For 9 crystals that contain chlorine, density, effective electron mass and minimum direct gap were calculated with MS2 using GPAW 26.7.0. The results are given below.

| crystal | density (g/cm³) | electron mass (mₑ) | minimum direct gap (eV) |
|---|---|---|---|
| TlCl (CsCl type) | 7.26 | 0.23 | 2.1 |
| CuAgCl2 (P-4m2) | 4.45 | 0.22 | 0.4 |
| Li3BrCl2 (P-6m2) | 2.63 | 0.50 | 5.5 |
| Na3LiCl4 (P-43m) | 1.70 | 0.50 | 5.7 |
| Li3Cl2F (I4/mmm) | 2.09 | 0.57 | 6.9 |
| NaCl (rock salt) | 2.23 | 0.41 | 6.0 |
| Ag3BrCl2 (P-6m2) | 5.86 | 0.26 | 1.0 |
| CuAgCl2 (R3m) | 4.51 | 0.23 | 0.4 |
| Be2InN2Cl (P-6m2) | 4.91 | 0.29 | 1.1 |

The data show a tendency for a larger effective electron mass to go with a larger minimum direct gap. Compare Li3BrCl2 (effective electron mass 0.50 mₑ, minimum direct gap 5.5 eV) with NaCl (effective electron mass 0.41 mₑ, minimum direct gap 6.0 eV). Here the crystal with the larger effective electron mass has the smaller minimum direct gap.